Change in volume per atom and density of states near the Fermi level for a set of point defects in crystals that contain oxygen

Below are the change in volume per atom and density of states near the Fermi level of 16 point defects in crystals that contain oxygen, all calculated in VASP at the LDA level.

```
crystal      crystal structure                                           defect  change in volume (%)  DOS within 0.4 eV of the Fermi level (states/eV per atom)
InFeO3                P6_3/mmc                                         16.7% Cl                  16.6                                                       0.60
RuO2                    rutile                                           25% Co                  -4.5                                                       0.59
IrO2                      Pa-3                                           25% Al                  -3.6                                                       0.54
GeFe2O4                 spinel                       Sb-doped, cell of 28 atoms                   3.3                                                       0.54
CuO                   P4_2/mmc                                          12.5% N                  -0.7                                                       0.50
VMnO4                     Cmmm                       Pt-doped, cell of 24 atoms                   2.6                                                       0.48
CoPdO2                    R-3m                                           25% Fe                   0.4                                                       0.46
HfMoCO                    P3m1                                         11.1% Nb                  -0.4                                                       0.42
Sr2Cu3Cl2O4             I4/mmm                       Se-doped, cell of 33 atoms                  -1.2                                                       0.35
TiVO4                   Pmn2_1                                         6.25% Cl                   4.9                                                       0.35
Sr2TiRuO6               P4/mmm                       La-doped, cell of 40 atoms                   0.3                                                       0.33
BaSrNb2O6               P4/mmm                                          8.33% F                   1.2                                                       0.25
BaNbO3                P6_3/mmc                       La-doped, cell of 30 atoms                  -0.9                                                       0.23
TiMnIn2O6                P-6m2                       Sn-doped, cell of 30 atoms                   1.8                                                       0.23
SnO                     P4/nmm                                           25% Tl                   0.8                                                       0.17
LiInO                   P4/mmm  25% Mg, −1.5% biaxial strain in the (001) plane                   4.4                                                       0.15
```

The highest density of states near the Fermi level belongs to InFeO3 with 16.7% Cl (0.60 states/eV per atom), the lowest to LiInO with 25% Mg (0.15 states/eV per atom). The change in volume per atom does not follow the density of states near the Fermi level in any clear way here. Similar in density of states near the Fermi level, at 0.60 states/eV per atom and 0.59 states/eV per atom, InFeO3 with 16.7% Cl and RuO2 with 25% Co differ clearly in change in volume per atom, at 16.6 % and -4.5 %.